Here are 8 crystals of four elements, with their static permittivity, maximum zone-centre phonon frequency without LO shift and elastic constant C12 as calculated with PBEsol using VASP.

```
crystal	static relative permittivity	max. phonon at Γ, no LO shift (cm⁻¹)	C12 (GPa)
YScAl2O6 (P-3m1)	17.1	813.97	134.6
Mg2TiSnO6 (R3)	14.8	670.36	132.2
Zn2InPN4 (I-4)	11.3	847.08	129.4
Mg2ZnCdO4 (P4mm)	24.2	565.67	92.4
AlGaCu2O4 (P-3m1)	10.0	775.38	82.6
Sr2BIN2 (R-3m)	8.0	1716.66	36.4
BaNa3LuSe4 (P-43m)	7.6	223.32	27.2
AlGaCdSe4 (I-4)	10.2	366.94	24.4
```

By and large, the higher the static permittivity, the higher the elastic constant C12. Mg2ZnCdO4 and Mg2TiSnO6 go against this tendency. Mg2ZnCdO4 has the higher static permittivity (24.2 against 14.8), yet its elastic constant C12 is lower than that of Mg2TiSnO6: 92.4 GPa compared with 132.2 GPa. Split the table in two. The 4 crystals that contain oxygen average 110.4 GPa in elastic constant C12, the remainder 54.4 GPa.